# Table of Fermi velocities for crystals that contain nickel

Using Elk with PBEsol, Fermi velocities were calculated for 10 crystals that contain nickel. The table gives the results. Mean atomic masses come from the formulas, not from the calculations.

```
crystal                mean atomic mass (u)  mean Fermi velocity (×10⁵ m/s)
ZnNiGe2 (P-3m1)                        67.3                             8.0
MgGaNi2 (Heusler)                      52.9                             5.4
TiAlNiRu (P4mm)                        58.7                             4.0
NiPtSi (half-Heusler)                  94.0                             6.7
ScNi (CsCl type)                       51.8                             5.9
NiCu3 (P-6m2)                          62.3                             5.4
NiO (zinc blende)                      37.3                             2.6
NiPdSi (half-Heusler)                  64.4                             6.9
MnNi (CsCl type)                       56.8                             3.5
NiCu (P4/mmm)                          61.1                             2.8
```

The Fermi velocity ranges from 2.6 ×10⁵ m/s for NiO to 8.0 ×10⁵ m/s for ZnNiGe2. Sorting by mean atomic mass puts the crystals roughly, but not strictly, in order of rising Fermi velocity. NiCu and ScNi go against this: NiCu has the higher mean atomic mass (61.1 u against 51.8 u), yet its Fermi velocity is lower, 2.8 ×10⁵ m/s against 5.9 ×10⁵ m/s. Compare NiCu3 and NiCu. Their mean atomic masses almost match (62.3 u, 61.1 u), while their Fermi velocities differ clearly (5.4 ×10⁵ m/s, 2.8 ×10⁵ m/s).